## Effective hole mass and density of crystals of space group Cmc2_1

Here we compare 8 crystals of space group Cmc2_1. For each one the table gives the effective hole mass and density. The values come from r2SCAN calculations in VASP.

```
crystal,hole mass (mₑ),density (g/cm³)
HfGeTe4,0.376,6.8
Cd3TeSe2,0.265,5.6
Mg2HgSe2S,0.512,4.7
BaSrCdP2,0.379,4.6
Cs2Se3,2.455,4.3
Mg2CdSe2S,0.582,3.8
Mg2PN3,1.161,3.1
Rb2S3,3.237,2.9
```

As a rule, a larger effective hole mass comes with a lower density. The rule is a tendency, not a law. Cd3TeSe2 has an effective hole mass of 0.265 mₑ and a density of 5.6 g/cm³. HfGeTe4 has a larger effective hole mass, 0.376 mₑ. Its density, 6.8 g/cm³, is nonetheless higher. This pair goes against the trend. The mean effective hole mass is 0.409 mₑ for the 3 crystals that contain cadmium and 1.548 mₑ for all others.